For 10 crystals that contain phosphorus we calculated the refractive index at 193 nm and mean nearest-neighbour distance with PBEsol in VASP 6.6.1, and the table collects those values. The mean atomic mass isn't something we calculated. It follows directly from the formula. These calculations do not settle whether the crystals can be made. Some of them have only ever existed on paper.

```
crystal    structure  refractive index at 193 nm  mean nearest-neighbour distance (Å)  mean atomic mass (u)
Si2PN3          P2_1                        2.38                                 1.65                  21.5
Ba3AsPS8        P3m1                        2.18                                 2.33                  59.6
Ge2PN3          P2_1                        2.08                                 1.67                  36.4
BaHfP2O8       P-3m1                        1.83                                 1.69                  42.1
Mg2AsP7           P1                        1.62                                 2.28                  34.0
MgBeGe2P4        I-4                        1.48                                 2.27                  37.8
CdGeP2         P-4m2                        1.27                                 2.40                  61.7
Si3Sn3P8          Pm                        1.24                                 2.32                  49.2
CdSiP2         P-4m2                        1.18                                 2.34                  50.6
GeSnP2         I-42d                        0.97                                 2.45                  63.3
```

Among these crystals, Si2PN3 has the highest refractive index at 193 nm, 2.38, while GeSnP2 has the lowest, 0.97. There's a tendency here in the other direction. Where the mean nearest-neighbour distance is larger, the refractive index at 193 nm is usually lower.

If you compare Ba3AsPS8 with MgBeGe2P4, it goes against the trend. Ba3AsPS8 has the larger mean nearest-neighbour distance (2.33 Å against 2.27 Å), and still its refractive index at 193 nm (2.18) is higher than that of MgBeGe2P4 (1.48). For Ba3AsPS8 and CdSiP2 the mean nearest-neighbour distance hardly differs (2.33 Å and 2.34 Å), while the refractive index at 193 nm clearly does (2.18 and 1.18).